Band gaps of crystals of space group R3

The following table collects calculated band gaps for 8 crystals of space group R3. We obtain them with r2SCAN in VASP. We use crystal structures that PBE relaxed beforehand. The formula alone fixes the mean atomic mass, so this column does not depend on the calculations.

```
crystal    band gap (eV)  mean atomic mass (u)
Na3NbH6O7            5.1                    16
Na3TaH6O7            4.9                    22
Na3VH6O7             4.3                    14
Li2NbPO6             3.5                    23
GaFeSb2O6            1.6                    47
Ru4Si3Ge             0.2                    70
TaNbMoP3             0.0                    77
Mn2InBiO6            0.0                    53
```

In the series Na3VH6O7 4.3 eV, Na3NbH6O7 5.1 eV, Na3TaH6O7 4.9 eV, only one element changes, moving down its group, but the band gap neither rises nor falls throughout. Crystals with a larger band gap mostly have a lower mean atomic mass. Na3NbH6O7 runs against this tendency: its band gap is larger than that of Na3VH6O7 (5.1 eV against 4.3 eV), yet its mean atomic mass is higher (16 u against 14 u).